## Formation energy, elastic constant C12 and elastic constant C33 of crystals that contain germanium

This data set contains 9 crystals that contain germanium. For each, MACE with MACE-MPA-0 provides the calculated formation energy, elastic constant C12 and elastic constant C33.

| crystal | structure | formation energy (eV/atom) | C12 (GPa) | C33 (GPa) |
|---|---|---|---|---|
| Ge4Te3Se | R3m | -0.14 | 20.71 | 29.72 |
| GaAuGeTe4 | I-4 | -0.19 | 19.79 | 39.92 |
| V3Ge2Sn2C3 | P3m1 | 0.51 | 76.61 | 145.13 |
| SiGe11 | P3m1 | 0.01 | 46.20 | 148.01 |
| Ti6SiGe2 | P-62m | -0.67 | 110.30 | 184.61 |
| ZrGeO4 | I-4m2 | -2.54 | 108.10 | 229.01 |
| TiNiGe | P-62m | -0.65 | 97.11 | 263.68 |
| MgGeN2 | P3m1 | -0.45 | 83.29 | 266.52 |
| Co3MoGe4 | R3 | -0.15 | 95.19 | 299.83 |

The table's highest formation energy belongs to V3Ge2Sn2C3 (0.51 eV/atom), its lowest to ZrGeO4 (-2.54 eV/atom). A higher formation energy generally goes with a lower elastic constant C12 in this table. V3Ge2Sn2C3 and GaAuGeTe4 run against this tendency: V3Ge2Sn2C3 has the higher formation energy (0.51 eV/atom against -0.19 eV/atom), yet its elastic constant C12 is higher (76.61 GPa against 19.79 GPa).